The following table covers 12 tantalum-doped crystals that contain oxygen. It shows their calculated change in volume per atom and gap between filled and empty levels, obtained with HSE06 in the unnamed code.

\begin{tabular}{lrrrr}
\hline
crystal & crystal structure & defect & change in volume (\%) & gap between filled and empty levels (eV) \\
\hline
GeO2 & P4\_2/mnm & Ta-doped, cell of 48 atoms & 2.5 & 0.000 \\
LaVO4 & P2\_1/c & Ta-doped, cell of 24 atoms & 1.9 & 5.191 \\
YVO4 & I4\_1/a & Ta-doped, cell of 24 atoms & 1.7 & 4.591 \\
SnO2 & P4\_2/mnm & Ta-doped, cell of 24 atoms & 1.1 & 0.000 \\
MgMoO4 & C2/m & Ta-doped, cell of 24 atoms & 1.1 & 1.367 \\
Ca2Sn3O8 & C2/m & Ta-doped, cell of 26 atoms & 1.0 & 0.000 \\
SrTiO3 & I4/mcm & Ta-doped, cell of 40 atoms & 0.5 & 0.000 \\
LiNbO3 & R-3 & Ta-doped, cell of 40 atoms & 0.1 & 5.629 \\
NbGaO4 & P2/c & Ta-doped, cell of 48 atoms & 0.1 & 4.782 \\
BiFeO3 & R3c & Ta-doped, cell of 40 atoms & -0.2 & 0.145 \\
KNbO3 & Amm2 & Ta-doped, cell of 40 atoms & -0.3 & 3.592 \\
HfNb3O6 & R-3 & Ta-doped, cell of 40 atoms & -0.6 & 0.484 \\
\hline
\end{tabular}

The 4 crystals that contain niobium have a mean gap between filled and empty levels of 3.622 eV. For the rest, the mean is 1.412 eV. We find no clear trend connecting change in volume per atom and gap between filled and empty levels for these crystals.